The volumes per atom of 8 crystals of space group R3m were computed at the PET-OMat-S level with UPET. The table below gives the results. The mean atomic masses were derived from the formulas alone. Whether every crystal listed here can be synthesised was not established by the calculations. Some are known only as hypothetical structures.

| crystal | volume per atom (Å³) | mean atomic mass (u) |
|---|---|---|
| Ge3Sn | 27.08 | 84.1 |
| ZnPbS2 | 27.04 | 84.2 |
| AlGaIn2As4 | 26.61 | 78.3 |
| ZnCd3Se2S2 | 26.42 | 78.1 |
| Pt4Si3Ge | 15.62 | 117.2 |
| ZrVSiN | 13.61 | 46.1 |
| Si3C2 | 11.78 | 21.7 |
| V2Co9W | 11.12 | 68.0 |

Where the volume per atom was larger, the mean atomic mass was usually higher too. An exception appeared between Ge3Sn and Pt4Si3Ge. The volume per atom was 27.08 Å³ for Ge3Sn and 15.62 Å³ for Pt4Si3Ge, but the mean atomic mass was 84.1 u and 117.2 u, so the mean atomic mass of Ge3Sn was lower. Of all entries, Ge3Sn gave the largest volume per atom (27.08 Å³) and V2Co9W the smallest (11.12 Å³).